### Crystals that contain iodine: basal-plane lattice thermal conductivity at 300 K and mean nearest-neighbour distance

Below are basal-plane lattice thermal conductivity at 300 K and mean nearest-neighbour distance for 6 crystals that contain iodine. They come from calculations with PET-OMat-S+D3(BJ), carried out in UPET 0.3.1. The mean atomic masses were worked out from the formulas alone.

```
crystal   structure  mean atomic mass (u)  basal-plane lattice thermal conductivity at 300 K (W/(m K))  mean nearest-neighbour distance (Å)
Sr2AsI         R-3m                  94.3                                                            2                                3.173
Sr2PI          R-3m                  83.3                                                            3                                3.120
Mg2PI          R-3m                  51.6                                                            3                                2.714
Sr2IN          R-3m                  79.0                                                            4                                2.841
Ca2PI          R-3m                  59.5                                                            4                                2.948
LuBi2IO4     P4/mmm                  98.0                                                            7                                2.423
```

- The basal-plane lattice thermal conductivity at 300 K is highest for LuBi2IO4, with 7 W/(m K), and lowest for Sr2AsI, with 2 W/(m K).
- On the whole, the mean nearest-neighbour distance falls as the basal-plane lattice thermal conductivity at 300 K rises: where the basal-plane lattice thermal conductivity at 300 K is higher, the mean nearest-neighbour distance is mostly smaller.
- Ca2PI and Mg2PI go against this tendency. Ca2PI has the higher basal-plane lattice thermal conductivity at 300 K (4 W/(m K) against 3 W/(m K)), yet its mean nearest-neighbour distance is larger (2.948 Å against 2.714 Å).
- Among the 3 crystals that contain strontium, the mean basal-plane lattice thermal conductivity at 300 K is 3 W/(m K), compared with 5 W/(m K) for the remaining ones.
- The series Mg2PI 3 W/(m K), Ca2PI 4 W/(m K), Sr2PI 3 W/(m K) shows no steady trend in the basal-plane lattice thermal conductivity at 300 K down the group.